### A table of bulk modulus, formation energy, Poisson's ratio and volume per atom for crystals that contain tin

Here we look at 14 crystals that contain tin. For each one, the table gives the bulk modulus, formation energy, Poisson's ratio and volume per atom as calculated with WC using SIESTA.

```
crystal             bulk modulus (GPa)  formation energy (eV/atom)  Poisson's ratio  volume per atom (Å³)
CuSn4 (Ccce)                     61.31                        0.01           0.3615                23.851
MgSn3Se4 (Pm-3m)                 56.89                       -0.66           0.2748                25.799
SnPb3Te4 (Pm-3m)                 47.84                       -0.37           0.2494                33.311
GeSn (wurtzite)                  52.60                        0.04           0.2650                29.182
CdSnSb2 (I-42d)                  42.55                        0.04           0.3186                34.858
AlCuSn (Ima2)                    90.58                       -0.03           0.3332                17.357
Al3Sn (Cmmm)                     57.88                        0.16           0.4252                19.406
Mg3SnSe4 (Pm-3m)                 61.73                       -1.07           0.2493                22.695
Sn2SeS3 (R-3m)                   38.17                       -0.49           0.2348                24.267
CuPtSn2 (P-3m1)                 111.91                       -0.27           0.3581                19.566
LaSnPb2 (P4/mmm)                 56.70                       -0.52           0.3085                28.749
LiPdSn2 (Heusler)                79.19                       -0.40           0.4180                19.006
BaSrTiSnO6 (F-43m)              168.43                       -2.86           0.2409                13.105
Sn3TeSe2 (Immm)                  51.62                       -0.43           0.2776                28.712
```

One trend stands out: when the volume per atom is larger, the bulk modulus is in most cases lower. Not every pair follows it. Compare GeSn and Sn2SeS3: the volume per atom of GeSn is 29.182 Å³, that of Sn2SeS3 is 24.267 Å³, but for the bulk modulus we find 52.60 GPa for GeSn and 38.17 GPa for Sn2SeS3, so the bulk modulus of GeSn is higher. Likewise, comparing Mg3SnSe4 and Al3Sn shows that the tendency does not always hold. The volume per atom is larger for Mg3SnSe4 (22.695 Å³) than for Al3Sn (19.406 Å³), but the bulk modulus is higher for Mg3SnSe4 (61.73 GPa) than for Al3Sn (57.88 GPa). The highest bulk modulus belongs to BaSrTiSnO6, at 168.43 GPa. At the other end sits Sn2SeS3, whose bulk modulus of 38.17 GPa is the lowest in the table. Look at Al3Sn next to CuPtSn2. Both have about the same volume per atom (19.406 Å³ against 19.566 Å³), but the bulk modulus is 57.88 GPa for Al3Sn and 111.91 GPa for CuPtSn2.